Computed minimum direct gap and formation energy across crystals that contain aluminium

For 10 crystals that contain aluminium, the minimum direct gap and formation energy were calculated with OFR2 using VASP, and the results are collected in the following table.

\begin{tabular}{lrrr}
\hline
crystal & structure & minimum direct gap (eV) & formation energy (eV/atom) \\
\hline
Sr2VAlO6 & Fm-3m & 1.4 & -2.98 \\
Sr2NbAlO6 & Fm-3m & 3.1 & -3.13 \\
ZrAlAu & half-Heusler & 0.6 & -0.64 \\
Ba2Al3GaO8 & P3 & 4.0 & -2.89 \\
LuYAl2O6 & P4/mmm & 3.3 & -3.26 \\
HfAlAu & half-Heusler & 0.9 & -0.58 \\
Al3BP2N2 & P-4m2 & 0.6 & -0.84 \\
Sr2TaAlO6 & Fm-3m & 3.7 & -3.19 \\
AlGaAu2S4 & I-4 & 0.5 & -0.53 \\
Ba2Al3InO8 & P3 & 3.0 & -2.77 \\
\hline
\end{tabular}

A tendency can be seen for the minimum direct gap to be smaller in crystals whose formation energy is higher. Compared with Sr2NbAlO6, Ba2Al3GaO8 has the higher formation energy (−2.89 eV/atom against −3.13 eV/atom). Even so, its minimum direct gap is larger: 4.0 eV against 3.1 eV. Taken on their own, the 6 crystals that contain oxygen give a mean formation energy of −3.04 eV/atom, against −0.65 eV/atom for the rest. The formation energy spans from −3.26 eV/atom for LuYAl2O6 up to −0.53 eV/atom for AlGaAu2S4. Replacing one element by the next one down its group, as in Sr2VAlO6 −2.98 eV/atom, Sr2NbAlO6 −3.13 eV/atom, Sr2TaAlO6 −3.19 eV/atom, lowers the formation energy at each step.